## Calculated change in volume per atom, distance to the site's neighbours and substitution energy for indium-doped crystals

The values in the following table are change in volume per atom, distance to the site's neighbours and substitution energy for 12 indium-doped crystals, all computed with PET-OMAD-S in UPET.

\begin{tabular}{lrrrrr}
\hline
crystal & crystal structure & defect & change in volume (\%) & mean distance to neighbours (Å) & substitution energy (eV) \\
\hline
WSi2 & Immm & In-doped, −0.5\% biaxial strain in the (100) plane, cell of 27 atoms & 1.284 & 2.6740 & 2.6 \\
IrWO4 & Cmmm & In-doped, cell of 24 atoms & 1.517 & 2.1550 & 1.0 \\
Nb3Sn & Pm-3n & In-doped, cell of 32 atoms & 0.036 & 2.9468 & 0.9 \\
SiGe & R3m & In-doped, cell of 30 atoms & 2.013 & 2.5441 & 0.8 \\
Al3Cu & P4/mmm & In-doped, cell of 32 atoms & 2.022 & 2.9141 & 0.7 \\
MnAl12 & Im-3 & In-doped, cell of 26 atoms & 1.911 & 2.8542 & 0.6 \\
Si2Ge3Sn & P3m1 & In-doped, cell of 24 atoms & 2.159 & 2.5767 & 0.4 \\
SiGe4Sn & P3m1 & In-doped, cell of 24 atoms & -0.352 & 2.5652 & 0.3 \\
Si3Ge4Sn & R3m & In-doped, cell of 32 atoms & -0.286 & 2.5590 & 0.3 \\
Mg2Cd3Ag3 & P-6m2 & In-doped, cell of 24 atoms & 0.712 & 2.9859 & 0.1 \\
Cu2HgGeS4 & Pmn2\_1 & In-doped, cell of 32 atoms & 1.693 & 2.4547 & -0.1 \\
LaZn & CsCl type & In-doped, cell of 32 atoms & 1.178 & 3.2787 & -0.4 \\
\hline
\end{tabular}

The highest substitution energy in the table belongs to In-doped WSi2 (2.6 eV), the lowest to In-doped LaZn (-0.4 eV). Knowing the substitution energy of a crystal here says little about its change in volume per atom.

The defect energies are for neutral defects, with atoms exchanged with the pure elements.